Crystals that contain sulfur: bulk modulus, Poisson's ratio and minimum direct gap

Using PBEsol in the unnamed code, the bulk modulus, Poisson's ratio and minimum direct gap were calculated for 12 crystals that contain sulfur, and the results are tabulated below.

| crystal | bulk modulus (GPa) | Poisson's ratio | minimum direct gap (eV) |
|---|---|---|---|
| ScTlS2 (P6_3/mmc) | 57 | 0.2629 | 1.52 |
| Ga2SiS (I-42d) | 67 | 0.2661 | 1.36 |
| PbS (rock salt) | 60 | 0.2677 | 0.19 |
| ScNbS4 (I-4) | 10 | 0.2852 | 2.07 |
| Li2GaInS4 (I-4) | 43 | 0.3102 | 2.53 |
| BeCdSeS (Pmm2) | 70 | 0.3156 | 1.51 |
| Li2MgSiSe3S (Cm) | 39 | 0.3264 | 2.51 |
| Mg5Te4S (I-4m2) | 39 | 0.3595 | 2.14 |
| NaInS2 (Pna2_1) | 32 | 0.3646 | 2.07 |
| MgHgS2 (I-42d) | 59 | 0.3695 | 1.24 |
| WPbS4 (I4_1/a) | 41 | 0.3710 | 0.89 |
| MgGaInS4 (R3m) | 72 | 0.4000 | 1.19 |

No clear link between the minimum direct gap and the Poisson's ratio appears in these data.

Not all of these crystals need be makeable, as calculations of this kind do not show that, and some exist only on paper.